**Computed elastic constant C12, Poisson's ratio, minimum optical phonon frequency and elastic constant C33 for crystals that contain indium**

The table gives the elastic constant C12, Poisson's ratio, minimum optical phonon frequency and elastic constant C33 of 19 crystals that contain indium, all of which I computed at the SevenNet-l3i5 level using SevenNet 0.13.0.

```
crystal               C12 (GPa)  Poisson's ratio  min. optical phonon at Γ (cm⁻¹)  C33 (GPa)
HfIn2CdO6 (P-6m2)        186.22           0.4305                          −150.37     115.26
In2CdGeO6 (P-6m2)        142.42           0.3657                          −145.03      96.74
AlGaIn2Se6 (P-6m2)        60.10           0.3646                          −118.54      66.43
In2TeO2 (I4/mmm)          92.35           0.3949                           −58.69      73.27
InSbF6 (R-3)              12.27           0.3239                           −26.46      26.94
GaIn3As2N2 (R3m)          60.16           0.3691                            20.33     142.54
AlIn4Sb5 (R3m)            30.27           0.3471                            21.32      59.82
Ga2In3Sb3As2 (R3m)        30.06           0.3317                            24.39      67.56
GaInSb2 (R-3m)            34.69           0.3750                            31.58      63.52
InCoAu2Bi (P3m1)          64.45           0.3930                            33.38      31.23
Zn2AlInO5 (P6_3/mmc)     121.26           0.3475                            38.42     267.66
ScZn2InO5 (P6_3/mmc)     129.48           0.3429                            39.32     220.07
LiInS2 (I4_1/amd)         31.66           0.2426                            51.37      63.54
AlInCu2Te4 (I-4)          38.94           0.3176                            52.66      60.31
ScInCdO4 (R3m)           120.25           0.3703                            58.23     212.84
AlInCdO4 (R3m)           111.00           0.3797                            69.54     276.72
ScAlIn2O6 (R-3)          127.59           0.2665                           107.52     214.56
YInN2 (I4_1/amd)          81.66           0.2661                           122.06     302.19
ScInO3 (R3c)             137.25           0.3224                           134.06     211.07
```

In terms of elastic constant C12, HfIn2CdO6 (186.22 GPa) and InSbF6 (12.27 GPa) mark the two ends of the set. I observe a tendency for the elastic constant C33 to increase along with the elastic constant C12, with some exceptions. An exception: HfIn2CdO6 has a higher elastic constant C12 than YInN2 (186.22 GPa against 81.66 GPa), yet its elastic constant C33 of 115.26 GPa is lower than the 302.19 GPa of YInN2. The 9 crystals that contain oxygen have a mean elastic constant C12 of 129.76 GPa, against 44.43 GPa for the rest. The table lists the computed phonon frequencies, with imaginary ones written as negative values. A structure with such a frequency is not stable in the form I considered.